Below are 9 crystals that contain gallium. For each, the formation energy and mean nearest-neighbour distance were calculated. The calculations used r2SCAN in VASP.

```
crystal            formation energy (eV/atom)  mean nearest-neighbour distance (Å)
GaAlSb2 (P-4m2)                       -0.2402                                 2.67
GaIn3Sb3As (Amm2)                     -0.2670                                 2.70
VGaO4 (Cmmm)                          -2.2778                                 1.88
Mg10GaTl (C2)                         -0.0240                                 3.06
ZrHf3Ga2 (Fmm2)                       -0.4834                                 2.78
Ga8P3N5 (P3m1)                        -0.3701                                 2.05
GaAgTe2 (F-43m)                       -0.2308                                 2.67
Ga2SbP (Pm)                           -0.3157                                 2.44
LiGaSiO4 (C2/m)                       -2.5118                                 1.73
```

The mean nearest-neighbour distance ranges from 1.73 Å for LiGaSiO4 to 3.06 Å for Mg10GaTl. Where the formation energy is higher, the mean nearest-neighbour distance is mostly larger too. GaAlSb2 and ZrHf3Ga2 break the tendency. With -0.2402 eV/atom, the formation energy of GaAlSb2 is higher than the -0.4834 eV/atom of ZrHf3Ga2. Its mean nearest-neighbour distance, 2.67 Å, is smaller than the 2.78 Å of ZrHf3Ga2.